# Crystals of space group P4/mmm: Debye temperature and mean nearest-neighbour distance

I ran PET-OMat-S calculations in UPET on 11 crystals of space group P4/mmm to get their Debye temperature and mean nearest-neighbour distance. The table gives the results.

<table>
<tr><th>crystal</th><th>elastic Debye temperature (K)</th><th>mean nearest-neighbour distance (Å)</th></tr>
<tr><td>NaSrInHg</td><td>119.95</td><td>3.38</td></tr>
<tr><td>CaCdSn2</td><td>199.26</td><td>3.33</td></tr>
<tr><td>CrCuTe2</td><td>218.45</td><td>2.80</td></tr>
<tr><td>GeSnS2</td><td>283.48</td><td>2.83</td></tr>
<tr><td>TaMo2</td><td>340.51</td><td>2.76</td></tr>
<tr><td>MnGa2Fe</td><td>347.22</td><td>2.62</td></tr>
<tr><td>Fe2Ni2Ir5Si</td><td>373.90</td><td>2.56</td></tr>
<tr><td>Ti2AlW</td><td>393.29</td><td>2.75</td></tr>
<tr><td>NbGaNi2</td><td>398.18</td><td>2.56</td></tr>
<tr><td>TiAl2Ag</td><td>423.56</td><td>2.81</td></tr>
<tr><td>Al3CuRu2</td><td>502.30</td><td>2.57</td></tr>
</table>

- In this set the Debye temperature is lowest for NaSrInHg (119.95 K) and highest for Al3CuRu2 (502.30 K).
- Crystals with a larger mean nearest-neighbour distance mostly have a lower Debye temperature, though not without exceptions.
- TiAl2Ag does not fit this: its mean nearest-neighbour distance is larger than that of MnGa2Fe (2.81 Å against 2.62 Å), yet its Debye temperature is higher (423.56 K against 347.22 K).
- The mean nearest-neighbour distance hardly differs between CrCuTe2 (2.80 Å) and TiAl2Ag (2.81 Å), while the Debye temperature does, 218.45 K against 423.56 K.